Using PBEsol as implemented in VASP, we computed the work function and density of states near the Fermi level of 14 films with (10-10) faces, and the table shows them side by side.

```
crystal             crystal structure                     film  work function (eV)  DOS within 0.2 eV of the Fermi level (states/eV per atom)
Au3SeS2(10-10)                      –  10 Å, Se at the surface                5.39                                                      0.810
Ta3Nb3Ge2C4(10-10)                  –   8 Å, Ge at the surface                5.09                                                      0.748
Ni2RuSi6(10-10)                 P-3m1                   13.3 Å                4.83                                                      0.320
TiPdGe(10-10)                   P-62m                    9.5 Å                4.53                                                      0.899
Ag(10-10)                    P6_3/mmc                    7.4 Å                4.48                                                      0.267
TaMo3N4(10-10)                  P-3m1                    4.9 Å                4.41                                                      0.462
NbMo2(10-10)                    P-3m1                   15.5 Å                4.07                                                      0.707
Ti2O(10-10)                 CdI2 type                   12.8 Å                3.68                                                      1.028
BaMoS3(10-10)                P6_3/mmc                   11.5 Å                3.66                                                      0.477
Zr2InC(10-10)                P6_3/mmc                    8.7 Å                3.64                                                      0.691
MgScPtSi(10-10)                P6_3mc                   11.2 Å                3.35                                                      0.379
CaAs(10-10)                     P-62m                   11.3 Å                3.18                                                      0.244
LuY(10-10)                       R-3m                    6.0 Å                3.03                                                      2.384
SrLa(10-10)                         –   7 Å, La at the surface                2.62                                                      2.643
```

In this table, density of states near the Fermi level and work function show no clear relation.